# Crystals of space group P-4m2: densities of states near the Fermi level

For 8 crystals of space group P-4m2 we calculated the densities of states near the Fermi level with r2SCAN in VASP, and the results are gathered in the table below. Before these calculations, all structures were relaxed with PBE. Note on the columns: the mean atomic mass follows from the formula alone and does not depend on the calculations.

```
crystal      mean atomic mass (u)  DOS within 0.2 eV of the Fermi level (states/eV per atom)
MnFeNi4Pd2                     70                                                      0.505
NiPd2RuGe2                     86                                                      0.739
ZrNbO4                         41                                                      0.643
Ge3C                           57                                                      0.079
TiNbO4                         34                                                      0.553
Hf3Al2Pb3C2                   124                                                      0.438
Zr2Al3Sn3                      77                                                      0.483
HfNbO4                         56                                                      0.655
```

NiPd2RuGe2 shows the highest density of states near the Fermi level in this set, 0.739 states/eV per atom, and Ge3C the lowest, 0.079 states/eV per atom. No clear trend links the mean atomic mass to the density of states near the Fermi level in the data shown here. A clean trend appears in the series TiNbO4 0.553 states/eV per atom, ZrNbO4 0.643 states/eV per atom, HfNbO4 0.655 states/eV per atom: as one element is exchanged for the next one down its group, the density of states near the Fermi level goes up at each step.